# Calculated density, mean nearest-neighbour distance and elastic constant C44 for crystals of space group P4/mmm

For this table I ran SevenNet with SevenNet-0 on 15 crystals of space group P4/mmm and took their density, mean nearest-neighbour distance and elastic constant C44 from the output. The column with the mean atomic mass is taken from the formula, not from the calculations.

```
crystal      mean atomic mass (u)  density (g/cm³)  mean nearest-neighbour distance (Å)  C44 (GPa)
SrCa6Si                     44.52             2.03                                 3.50       7.71
PbBi                       208.09            10.81                                 3.49       6.66
InAg2Au                    131.88            11.57                                 2.97       8.76
Mn2ZnAu                     93.06             9.78                                 2.73      51.09
Ti2Ta2NbNi5                 84.40            10.03                                 2.64      52.70
Al2NiRh                     53.89             6.91                                 2.56      54.31
HfVB2                       62.76             8.48                                 2.31      51.00
LaTiSeO2                    59.55             5.97                                 2.30      15.82
TaNbPb2O6                   78.42             9.46                                 2.19      32.13
TiCdSO2                     44.87             5.05                                 2.19      41.34
Sc3GaN4                     32.58             4.90                                 2.19     122.93
BaNaTi2O6                   35.20             4.68                                 2.15      68.67
SrCaTi2O6                   31.94             4.41                                 2.11      91.05
Sr2TiCrO6                   37.11             5.15                                 2.11      79.16
LaLuGa2O6                   54.93             7.94                                 2.07      19.90
```

Sc3GaN4 comes out on top in elastic constant C44 at 122.93 GPa, while PbBi sits at the bottom with 6.66 GPa. There is a loose tendency for crystals with a higher mean atomic mass to have a lower elastic constant C44. One case that goes against this is Mn2ZnAu and SrCa6Si: Mn2ZnAu has the higher mean atomic mass of the two (93.06 u against 44.52 u), yet its elastic constant C44 of 51.09 GPa is higher than the 7.71 GPa of SrCa6Si.